## Data on crystals of four elements: minimum direct gap, mean nearest-neighbour distance and density

The values in this table are calculated minimum direct gap, mean nearest-neighbour distance and density for 19 crystals of four elements, obtained with optB88-vdW as implemented in SIESTA 5.4.2. The mean atomic mass is taken from the formula rather than from the calculations.

| crystal | structure | mean atomic mass (u) | minimum direct gap (eV) | mean nearest-neighbour distance (Å) | density (g/cm³) |
|---|---|---|---|---|---|
| Sr2HfTiO6 | P4/mmm | 50 | 2.2 | 2.148 | 6.3 |
| BaSrHf2O6 | Fm-3m | 68 | 3.6 | 2.255 | 7.8 |
| SrSn2PbO6 | P4/mmm | 63 | 1.2 | 2.239 | 7.3 |
| CaMgCd2Cl8 | P2/m | 48 | 3.7 | 2.631 | 3.2 |
| LuAlGa2Se6 | R3 | 82 | 0.4 | 2.567 | 5.6 |
| Sn2Pb4Bi2O13 | Imm2 | 81 | 1.0 | 2.192 | 8.3 |
| AlIn2Cu3O6 | C2/m | 45 | 1.1 | 1.925 | 5.8 |
| Zn2GaCuTe4 | I-42m | 97 | 0.5 | 2.627 | 5.6 |
| HfTl2As2S6 | P-3 | 84 | 1.9 | 2.526 | 5.3 |
| ZrHfGe2O6 | Pmm2 | 51 | 1.8 | 2.073 | 6.0 |
| Li5AgSO2 | P4/mmm | 23 | 2.6 | 2.049 | 2.8 |
| GaBiTeSe2 | Cm | 113 | 0.7 | 2.618 | 6.0 |
| Ta2Sn2Pb4O13 | Imm2 | 78 | 1.8 | 2.097 | 8.7 |
| Sr2SnPbO6 | C2/m | 60 | 0.8 | 2.197 | 6.7 |
| Mg4SiSnO8 | F-43m | 27 | 2.9 | 1.902 | 4.1 |
| Sr2TiSnO6 | P4/mmm | 44 | 2.3 | 2.143 | 5.6 |
| Sr2HfPbO6 | C2/m | 66 | 1.6 | 2.179 | 7.4 |
| ZrTiPb2S6 | Amm2 | 75 | 1.1 | 2.444 | 5.0 |
| RbPbI2Br | Pmmm | 125 | 2.3 | 3.299 | 4.7 |

The mean nearest-neighbour distance is largest for RbPbI2Br (3.299 Å) and smallest for Mg4SiSnO8 (1.902 Å). Where the mean atomic mass is higher, the mean nearest-neighbour distance is mostly larger too. Sn2Pb4Bi2O13 departs from this pattern relative to CaMgCd2Cl8. Its mean atomic mass is higher, 81 u against 48 u, while its mean nearest-neighbour distance is smaller, 2.192 Å against 2.631 Å.